## Cadmium-doped crystals: change in volume per atom and distance to the site's neighbours

The data cover 9 cadmium-doped crystals. For each one the table gives the change in volume per atom and distance to the site's neighbours. We calculated them with PET-OMat-S+D3(BJ), using UPET.

```
crystal  crystal structure                                                                defect  change in volume (%)  mean distance to neighbours (Å)
GaAlN2                C222   Cd-doped, −1.5% biaxial strain in the (110) plane, cell of 32 atoms                 2.130                             2.17
NaAlO2                R-3m  Cd-doped, +1.2% biaxial strain in the (0001) plane, cell of 28 atoms                 1.466                             2.18
ScN            zinc blende                                            Cd-doped, cell of 32 atoms                 0.907                             2.28
GaAgTe2              I-42d                                            Cd-doped, cell of 32 atoms                 0.814                             2.79
InCuO2            P6_3/mmc                                            Cd-doped, cell of 32 atoms                 0.718                             2.29
Ga4Se3S               P3m1                                            Cd-doped, cell of 32 atoms                 0.499                             2.59
In2TeSe             P6_3mc                                            Cd-doped, cell of 32 atoms                -0.299                             2.72
In2SeS              P6_3mc                                            Cd-doped, cell of 32 atoms                -0.307                             2.67
GaInSeS                R3m                                            Cd-doped, cell of 28 atoms                -0.597                             2.63
```

As a rule of thumb, a larger change in volume per atom comes with a smaller distance to the site's neighbours in this table. Some crystals do not follow it. Compare Cd-doped GaAgTe2 and Cd-doped GaInSeS. Cd-doped GaAgTe2 has the larger change in volume per atom, 0.814 % against -0.597 %. But its distance to the site's neighbours is larger, 2.79 Å against 2.63 Å.